In this round I calculated density of states near the Fermi level and Fermi velocity for 6 crystals that contain hafnium using VASP 6.6.1 with optB88-vdW, and I list the values here. For the structures I used geometries previously relaxed with PBE. I list the mean atomic mass for reference. It comes from the chemical formula, not from the calculations.

| crystal | structure | DOS within 0.2 eV of the Fermi level (states/eV per atom) | mean Fermi velocity (×10⁵ m/s) | mean atomic mass (u) |
|---|---|---|---|---|
| ZrHfN2 | P-6m2 | 0.27 | 6.09 | 74.43 |
| BaHfBiSb | R3m | 0.23 | 5.60 | 161.64 |
| HfTiN2 | P-6m2 | 0.28 | 4.72 | 63.59 |
| HfRh3 | Cu3Au type | 0.89 | 4.29 | 121.81 |
| HfVN2 | P-6m2 | 0.47 | 3.08 | 64.36 |
| HfVAsP | Imm2 | 0.66 | 1.97 | 83.83 |

On the whole, a lower density of states near the Fermi level is mostly found in the crystals whose Fermi velocity is higher. I note an exception in ZrHfN2 compared with BaHfBiSb: its Fermi velocity is higher (6.09 ×10⁵ m/s versus 5.60 ×10⁵ m/s), while its density of states near the Fermi level is higher (0.27 states/eV per atom versus 0.23 states/eV per atom). Among these results, BaHfBiSb has the lowest density of states near the Fermi level (0.23 states/eV per atom) and HfRh3 the highest density of states near the Fermi level (0.89 states/eV per atom). I split the table: the mean density of states near the Fermi level is 0.34 states/eV per atom for the 3 crystals that contain nitrogen and 0.59 states/eV per atom for the remaining ones.